Calculated energies of the first bright exciton for 14 crystals of two elements (HSE06+BSE, VASP 6.6.1). The crystal structures used here come from relaxations done with HSE06. Mean atomic mass comes straight from the formula, not from the calculations.

```
crystal            mean atomic mass (u)  first bright exciton (eV)
CaO (rock salt)                      28                        5.2
ZrO2 (I4_1/amd)                      41                        5.3
CO2 (I-42d)                          15                        9.2
ScN (zinc blende)                    29                        3.3
TiO2 (Pnma)                          27                        3.7
ZnO2 (Pa-3)                          32                        3.6
Y2O3 (R-3c)                          45                        5.5
Ta2O5 (Pbam)                         63                        3.8
KN3 (R-3m)                           20                        4.4
Mg2C3 (Pnnm)                         17                        3.0
NaO (P4_2/mnm)                       19                        3.0
SnO2 (P6_222)                        50                        2.9
SiS2 (I-42d)                         31                        4.1
CaF2 (fluorite)                      26                        8.3
```

Between the mean atomic mass and the energy of the first bright exciton there is no clear connection in this set. Range of energy of the first bright exciton: from 2.9 eV for SnO2 up to 9.2 eV for CO2.